Each row is one of 6 crystals of four elements, and the columns give the mean nearest-neighbour distance, degree of spin polarisation near the Fermi level and formation energy. The numbers are calculated, using PBE as implemented in VASP 6.6.1.

```
crystal             mean nearest-neighbour distance (Å)  degree of spin polarisation (%)  formation energy (eV/atom)
VSi2BiS2 (P4mm)                                    2.58                               51                      −0.082
MnRhBiAs (P3m1)                                    2.61                                8                      −0.088
Sc3V3Tl2C2 (P-4m2)                                 2.31                                7                      −0.276
PrMn2Ge2C (P4/mmm)                                 2.28                               59                      −0.421
SrCoSO (Pmmm)                                      2.25                               76                      −1.186
La2VRuO6 (P4/mmm)                                  2.11                               68                      −2.454
```

If you sort by formation energy, the mean nearest-neighbour distance tends to climb along with it. It is a tendency, not a strict rule. Not every pair fits. For VSi2BiS2 the formation energy is −0.082 eV/atom and for MnRhBiAs it is −0.088 eV/atom, so VSi2BiS2 is ahead there. Its mean nearest-neighbour distance, however, is smaller: 2.58 Å for VSi2BiS2, 2.61 Å for MnRhBiAs. The formation energy spans from −2.454 eV/atom for La2VRuO6 up to −0.082 eV/atom for VSi2BiS2.